### The band gap, volume per atom and density of crystals that contain oxygen

For 9 crystals that contain oxygen, the band gap, volume per atom and density were computed with r2SCAN in the unnamed plane-wave code, and the results appear in the table. The column of mean atomic masses derived from the formulas, not from the calculations.

```
crystal             band gap (eV)  mean atomic mass (u)  volume per atom (Å³)  density (g/cm³)
LiTi2O4 (spinel)            0.000                  23.8                  10.5            3.758
Cr2FeCoO6 (R3)              0.803                  31.5                   9.5            5.485
ZrTiZn2O6 (R3)              3.528                  36.6                  10.9            5.555
SrZrO3 (Imma)               4.145                  45.4                  13.9            5.410
BaTiO3 (P6_3/mmc)           2.238                  46.6                  13.2            5.862
BaTiS2O (P4/mmm)            0.552                  53.1                  19.3            4.576
CsNaOs4O12 (I-4m2)          0.000                  61.6                  14.3            7.149
NbAlPb2O6 (Pmm2)            2.063                  63.0                  12.3            8.481
HfTiPb2O6 (I4/m)            2.557                  73.7                  13.0            9.393
```

Broadly, the crystals with the higher mean atomic masses were also those with the higher densities. Not every pair followed this tendency. BaTiS2O had the higher mean atomic mass (53.1 u against 36.6 u for ZrTiZn2O6), yet its density was lower: 4.576 g/cm³ against 5.555 g/cm³. At first sight BaTiS2O might have been expected to be the denser material, since its atoms were heavier. Each of them, however, occupied 19.3 Å³ against 10.9 Å³ in ZrTiZn2O6. With density equal to mean atomic mass over volume per atom, that tipped the balance toward ZrTiZn2O6. The density ranged from 3.758 g/cm³ for LiTi2O4 to 9.393 g/cm³ for HfTiPb2O6.